Calculated lattice parameter a, density and density of states near the Fermi level of crystals of space group P4/nmm that contain silicon

Below are 7 crystals of space group P4/nmm that contain silicon with their lattice parameter a, density and density of states near the Fermi level. All values come from r2SCAN calculations run in the unnamed code.

| crystal | a (Å) | density (g/cm³) | DOS within 0.2 eV of the Fermi level (states/eV per atom) |
|---|---|---|---|
| LaFeSi | 4.08 | 6.1 | 0.907 |
| TiTaSi | 3.74 | 8.6 | 0.548 |
| ZrTaSi | 3.83 | 9.2 | 0.405 |
| HfTaSi | 3.80 | 12.1 | 0.371 |
| ThCu2Si2 | 4.13 | 8.3 | 0.248 |
| SiSnS | 3.52 | 4.7 | 0.245 |
| AlAgSi | 3.95 | 5.1 | 0.219 |

Across the table the lattice parameter a ranges from 3.52 Å for SiSnS to 4.13 Å for ThCu2Si2. We see no clear link between the density of states near the Fermi level and the lattice parameter a among these crystals. The series TiTaSi 3.74 Å, ZrTaSi 3.83 Å, HfTaSi 3.80 Å shows no steady trend in the lattice parameter a down the group.